**Band gap and maximum zone-centre phonon frequency without LO shift for a set of crystals of three elements**

Using VASP with BLYP, we calculated the band gap and maximum zone-centre phonon frequency without LO shift of 6 crystals of three elements. The results are tabulated here.

| crystal | structure | band gap (eV) | max. phonon at Γ, no LO shift (cm⁻¹) |
|---|---|---|---|
| V2FeMo | Heusler | 0.0 | 239.52 |
| V2FeW | Heusler | 0.0 | 240.67 |
| Sc3AlN4 | P4/mmm | 0.3 | 732.56 |
| Ca4Bi2O | I4/mmm | 0.9 | 282.54 |
| GeSiC2 | R3m | 1.7 | 765.16 |
| AgPN2 | I-42d | 1.9 | 1007.85 |

Where the maximum zone-centre phonon frequency without LO shift is higher, the band gap is usually larger too. For Sc3AlN4 and Ca4Bi2O, the trend is reversed: 732.56 cm⁻¹ against 282.54 cm⁻¹ in maximum zone-centre phonon frequency without LO shift, but 0.3 eV against 0.9 eV in band gap, so the band gap of Sc3AlN4 is smaller.